**Table: band gap and mean nearest-neighbour distance of sheets that contain mercury**

We look at 9 sheets that contain mercury. Their band gap and mean nearest-neighbour distance were calculated with PBEsol. The code was GPAW 26.7.0.

```
crystal     band gap (eV)  mean nearest-neighbour distance (Å)
HgSnBi4Te8          0.228                                2.995
HgGeTe2             0.000                                2.700
HgSnSe2             0.396                                2.670
HgGeSe3             0.000                                2.635
GaHgSeS             0.000                                2.497
HgGeBr5Cl           1.517                                2.478
HgBiSeS2            0.730                                2.426
HgGeBr3Cl3          1.893                                2.412
HgGeCl6             2.481                                2.357
```

- Group the crystals. 3 of them contain chlorine, with a mean band gap of 1.964 eV. The others give a mean of 0.226 eV.
- Sort the crystals by band gap. The mean nearest-neighbour distance then mostly falls along the list. So a larger band gap tends to go with a smaller mean nearest-neighbour distance.
- HgSnBi4Te8 and HgGeSe3 are one exception. The band gap of HgSnBi4Te8 is larger (0.228 eV against 0.000 eV). But its mean nearest-neighbour distance is larger (2.995 Å against 2.635 Å).